For 7 crystals of space group Cm, longitudinal speed of sound, mean nearest-neighbour distance, formation energy and Young's modulus were calculated with PET-OMat-S in UPET and are given in the table.

| crystal | longitudinal speed of sound (km/s) | mean nearest-neighbour distance (Å) | formation energy (eV/atom) | Young's modulus (GPa) |
|---|---|---|---|---|
| AlGa5As2N4 | 5.88 | 2.052 | −0.331 | 149.9 |
| Al6Co2Ni3Cu | 6.39 | 2.468 | −0.553 | 174.0 |
| ZrCr4Mo3N8 | 8.16 | 2.072 | −0.600 | 435.6 |
| Al6Pt6W | 4.31 | 2.544 | −0.635 | 150.8 |
| Zn4TeSe2S | 4.18 | 2.445 | −0.649 | 65.8 |
| Cs3K9Zn2Se8 | 2.96 | 3.004 | −1.066 | 21.4 |
| ScAl2GaN4 | 8.36 | 1.935 | −1.209 | 207.4 |

Where the longitudinal speed of sound was higher, the Young's modulus was mostly higher too. The comparison of AlGa5As2N4 with Al6Pt6W ran the other way. With 5.88 km/s against 4.31 km/s, AlGa5As2N4 had the higher longitudinal speed of sound, yet its Young's modulus of 149.9 GPa was lower than the 150.8 GPa of Al6Pt6W. Averaged over the 3 crystals that contain nitrogen, the Young's modulus was 264.3 GPa. For the rest it was 103.0 GPa. The Young's modulus ranged from 21.4 GPa for Cs3K9Zn2Se8 to 435.6 GPa for ZrCr4Mo3N8.